# Calculated minimum direct gaps of crystals that contain sulfur

This report covers 9 crystals that contain sulfur. Their minimum direct gaps were obtained from LAK calculations carried out in VASP 6.6.1 and are given in the following table. All calculations start from structures that had previously been relaxed with PBE+D3(BJ). Unlike the other columns, the mean atomic mass was not calculated but derived from the formula.

| crystal | structure | minimum direct gap (eV) | mean atomic mass (u) |
|---|---|---|---|
| MoSeS | P-3m1 | 1.743 | 69.0 |
| HfSnS4 | C2/m | 1.299 | 70.9 |
| In2SeS | P-3m1 | 1.339 | 85.2 |
| WMoS4 | C2/m | 1.764 | 68.0 |
| ZnSnS3 | R3c | 1.212 | 56.1 |
| Mo2SeS3 | P2_1/m | 1.518 | 61.2 |
| Sb4Se5S | Pmn2_1 | 1.178 | 91.4 |
| WSeS | P-3m1 | 1.903 | 98.3 |
| Al4Te2SeS | P3m1 | 2.127 | 59.3 |

At the upper end of the range, Al4Te2SeS reaches a minimum direct gap of 2.127 eV. At the lower end stands Sb4Se5S, with 1.178 eV. For these crystals, mean atomic mass and minimum direct gap appear to vary independently of each other.